This table reports the band gaps of 10 crystals of space group P-43m that contain antimony, calculated with PBE using GPAW 26.7.0. Before these calculations, the structures had been relaxed with PBEsol. The mean atomic mass is not a calculated result but follows directly from the chemical formula.

```
crystal,mean atomic mass (u),band gap (eV)
B4SbP3,32.2,0.97
B4Sb3P,54.9,0.87
Al4Sb3P,63.0,0.86
Al4Sb3As,68.5,0.83
Ga4SbP3,61.7,0.45
AlB3Sb4,68.3,0.00
GaIn3Sb4,112.7,0.00
In4Sb3P,106.9,0.00
Ga4Sb3P,84.4,0.00
Ga4Sb3As,89.9,0.00
```

Crystals with a larger band gap tend to have a lower mean atomic mass. This does not hold for Al4Sb3P compared with Ga4SbP3. With a larger band gap, 0.86 eV versus 0.45 eV, Al4Sb3P nonetheless has a higher mean atomic mass, 63.0 u versus 61.7 u. Splitting the table into the 4 crystals that contain gallium and the rest gives mean values of band gap of 0.11 eV and 0.59 eV, respectively.

Band gaps calculated with PBE are usually smaller than measured ones.